### Table of calculated density of states near the Fermi level and Fermi velocity: crystals of three elements

The density of states near the Fermi level and Fermi velocity of 15 crystals of three elements are listed in the table below. All values were calculated with PBE in Quantum ESPRESSO.

```
crystal	DOS within 0.2 eV of the Fermi level (states/eV per atom)	mean Fermi velocity (×10⁵ m/s)
LuInAu2 (Heusler)	0.416	9.1
CdNiS2 (R3m)	0.726	3.0
FeNiPt (Imm2)	0.813	3.5
Cu2AuSn (Heusler)	0.276	10.5
AgAu2Sn (F-43m)	0.274	9.4
TaAl2Ni (I-4m2)	0.781	3.2
MgRuP2 (R3m)	0.874	3.4
YZrS2 (R-3m)	0.483	7.2
TiPtSi2 (P4/mmm)	0.593	4.3
Ta2OsW (Heusler)	0.268	4.6
Co2SO (R-3m)	1.742	1.1
LiPd2Sb (Heusler)	0.418	7.8
Hf2SN (P4/mmm)	0.512	8.1
LiSc2Pt (Heusler)	0.751	2.3
Zr2NCl (P-6m2)	0.369	4.0
```

Across the table, a higher density of states near the Fermi level mostly coincides with a lower Fermi velocity. Counter to the trend, LuInAu2 shows a Fermi velocity of 9.1 ×10⁵ m/s, which is higher than the 4.6 ×10⁵ m/s found for Ta2OsW, even though LuInAu2 has the higher density of states near the Fermi level (0.416 states/eV per atom against 0.268 states/eV per atom). The highest density of states near the Fermi level in the table is found for Co2SO (1.742 states/eV per atom), and the lowest density of states near the Fermi level for Ta2OsW (0.268 states/eV per atom). When the table is divided into the 3 crystals that contain gold and the others, mean densities of states near the Fermi level of 0.322 states/eV per atom and 0.694 states/eV per atom are found, respectively.